Table of Debye temperature, elastic constant C11, Poisson's ratio and minimum optical phonon frequency: crystals that contain iridium

This table holds Debye temperature, elastic constant C11, Poisson's ratio and minimum optical phonon frequency of 8 crystals that contain iridium, all worked out by calculation in VASP with PBEsol.

| crystal | structure | elastic Debye temperature (K) | C11 (GPa) | Poisson's ratio | min. optical phonon at Γ (cm⁻¹) |
|---|---|---|---|---|---|
| ScIrSi3 | I4mm | 333 | 178.02 | 0.3637 | 96 |
| HfIrAs | half-Heusler | 276 | 245.56 | 0.3401 | 178 |
| LaIr2 | cubic Laves | 273 | 271.40 | 0.3348 | 57 |
| Hg2Ir | P4/mmm | 223 | 227.58 | 0.3200 | 69 |
| Cu2Ir | CdI2 type | 375 | 421.46 | 0.3177 | 92 |
| NbAlIr2 | P4/mmm | 422 | 478.54 | 0.2794 | 106 |
| Hf2Al3Ir | R-3m | 399 | 281.50 | 0.2464 | 89 |
| IrRu2 | CdI2 type | 530 | 716.30 | 0.2320 | 110 |

The Poisson's ratio ranges from 0.2320 for IrRu2 to 0.3637 for ScIrSi3. On the whole, the elastic constant C11 is lower where the Poisson's ratio is higher. HfIrAs and Hg2Ir are an exception. The Poisson's ratio of HfIrAs, 0.3401, exceeds that of Hg2Ir, 0.3200, yet the elastic constant C11 of HfIrAs is higher: 245.56 GPa against 227.58 GPa.